# Crystals that contain carbon: volume per atom, product of resistivity and mean free path and density of states near the Fermi level

Calculations with PBEsol, run in GPAW 26.7.0, provide the volume per atom, product of resistivity and mean free path and density of states near the Fermi level of the 9 crystals that contain carbon listed below.

| crystal | structure | volume per atom (Å³) | resistivity × mean free path (×10⁻¹⁶ Ω m²) | DOS within 0.2 eV of the Fermi level (states/eV per atom) |
|---|---|---|---|---|
| TiWC | R3m | 12.4 | 13.13 | 0.69 |
| ZrAlC2 | R-3m | 11.3 | 7.81 | 0.58 |
| NbCrC | P3m1 | 11.7 | 12.07 | 0.47 |
| Zr2VC3 | P-3m1 | 11.3 | 13.75 | 0.41 |
| TaSiC2 | R3m | 12.2 | 15.13 | 0.39 |
| LaPt2B2C | I4/mmm | 13.3 | 12.47 | 0.36 |
| TiTaC2 | R3m | 13.3 | 13.60 | 0.35 |
| ZrTiC2 | P2/m | 11.6 | 17.63 | 0.26 |
| ZrHf2C3 | P-3m1 | 12.4 | 28.51 | 0.14 |

As a rule, those crystals whose product of resistivity and mean free path is larger have a density of states near the Fermi level that is lower. Not every pair follows the trend. TiWC, whose product of resistivity and mean free path is larger than that of NbCrC (13.13 ×10⁻¹⁶ Ω m² versus 12.07 ×10⁻¹⁶ Ω m²), has a density of states near the Fermi level of 0.69 states/eV per atom, which is higher than the 0.47 states/eV per atom found for NbCrC. The extremes of the product of resistivity and mean free path in this set are ZrHf2C3, at 28.51 ×10⁻¹⁶ Ω m², and ZrAlC2, at 7.81 ×10⁻¹⁶ Ω m², the former being the largest and the latter the smallest.